The values in the table were obtained from revPBE calculations in GPAW and cover the density, band gap and formation energy of 18 crystals of four elements.

| crystal | structure | density (g/cm³) | band gap (eV) | formation energy (eV/atom) |
|---|---|---|---|---|
| Ba2LaPO6 | Fm-3m | 6.17 | 4.280 | −2.4748 |
| LuAlGa2O6 | R3 | 6.71 | 3.040 | −2.2982 |
| Al2GaInO6 | R3 | 5.37 | 2.872 | −2.1078 |
| SrCaSn2O6 | Fm-3m | 5.53 | 1.111 | −1.9521 |
| YSc2InN4 | P4mm | 5.61 | 0.510 | −1.1119 |
| Hf3AsPS3 | P-6 | 7.49 | 0.000 | −1.0588 |
| Zr6AlSiC4 | P-6m2 | 5.72 | 0.000 | −0.8552 |
| ScAlAsP | Pmm2 | 2.93 | 0.926 | −0.6956 |
| HfNiRuSi2 | I-4m2 | 8.87 | 0.000 | −0.6945 |
| AlGa3As2P2 | Amm2 | 4.06 | 0.958 | −0.4225 |
| AlInAsP | R3m | 4.05 | 1.021 | −0.3940 |
| AlIn2AsP2 | Cm | 4.22 | 0.721 | −0.3530 |
| AlGa3Sb2P2 | Amm2 | 4.36 | 0.168 | −0.2602 |
| In3SbAsP | Imm2 | 5.09 | 0.000 | −0.1987 |
| AlGa3Bi2P2 | Amm2 | 5.46 | 0.000 | −0.1286 |
| AlBiAsP | Pmm2 | 4.96 | 0.000 | −0.0568 |
| AlGaInN3 | Imm2 | 6.59 | 1.119 | −0.0255 |
| TaSi2Ge2C | P3m1 | 5.81 | 0.000 | 0.2797 |

Of the crystals in the table, HfNiRuSi2 had the highest density, at 8.87 g/cm³, and ScAlAsP the lowest density, at 2.93 g/cm³. The values did not reveal any clear link between the formation energy and the density. Along the series AlGa3As2P2 4.06 g/cm³, AlGa3Sb2P2 4.36 g/cm³, AlGa3Bi2P2 5.46 g/cm³, in which one element moved down its group while the rest stayed the same, every step raised the density.